# The calculated minimum direct gap, electron affinity and mean nearest-neighbour distance of a set of films with (100) faces

Here are 8 films with (100) faces, each with its minimum direct gap, electron affinity and mean nearest-neighbour distance as calculated using PBEsol in the unnamed code.

| crystal | crystal structure | film | minimum direct gap (eV) | electron affinity (eV) | mean nearest-neighbour distance (Å) |
|---|---|---|---|---|---|
| ScTaO4(100) | Cmmm | 10.0 Å | 0.43 | 6.07 | 1.9313 |
| Al2In2S5O(100) | C2 | 18.1 Å | 0.89 | 4.81 | 2.2231 |
| Mg2ZnCdSe4(100) | I-42m | 14.8 Å | 0.60 | 5.34 | 2.4574 |
| Cd3SeS2(100) | Imm2 | 8.4 Å | 1.56 | 4.34 | 2.4900 |
| In5Sb2P3(100) | Imm2 | 8.6 Å | 1.03 | 3.91 | 2.5852 |
| ZnCd4Te4Se(100) | I-4m2 | 9.0 Å | 1.35 | 3.94 | 2.6694 |
| MgZnHgTe3(100) | Imm2 | 11.2 Å | 1.19 | 4.01 | 2.6888 |
| Cd4HgTe4Se(100) | Imm2 | 6.8 Å | 1.31 | 3.94 | 2.7067 |

- The mean nearest-neighbour distance spans the range from 1.9313 Å for ScTaO4(100) to 2.7067 Å for Cd4HgTe4Se(100).
- The mean nearest-neighbour distance and the electron affinity pull in opposite directions for most of these crystals, a larger mean nearest-neighbour distance generally coming with a smaller electron affinity.
- The comparison of MgZnHgTe3(100) with In5Sb2P3(100) goes against the trend. With 2.6888 Å to 2.5852 Å, MgZnHgTe3(100) has the larger mean nearest-neighbour distance, but with 4.01 eV to 3.91 eV, its electron affinity is the larger of the two.